## Calculated elastic constant C11 and elastic constant C44 of crystals that contain oxygen

Each row holds one of 7 crystals that contain oxygen. The columns give the elastic constant C11 and elastic constant C44, calculated with SevenNet-0 in SevenNet 0.13.0.

| crystal | C11 (GPa) | C44 (GPa) |
|---|---|---|
| Ca2TaAlO6 (Fm-3m) | 306 | 95.82 |
| HfTiCO (R3m) | 280 | 48.95 |
| Zn2Ga2O5 (P6_3/mmc) | 216 | 45.80 |
| Fe2SnPbO6 (P4/mmm) | 147 | 32.08 |
| KMg4AsO3 (P-6m2) | 122 | 12.37 |
| Cd4SiGeO8 (I-4) | 94 | 32.79 |
| MgHg7O8 (P3m1) | 92 | 8.88 |

Among these crystals, the elastic constant C11 is highest for Ca2TaAlO6 (306 GPa). It is lowest for MgHg7O8 (92 GPa). The elastic constant C11 and the elastic constant C44 tend to rise together. Where the elastic constant C11 is higher, the elastic constant C44 is mostly higher too. Fe2SnPbO6 and Cd4SiGeO8 go against this tendency. Fe2SnPbO6 has the higher elastic constant C11 of the two (147 GPa against 94 GPa). Yet its elastic constant C44 is lower (32.08 GPa against 32.79 GPa).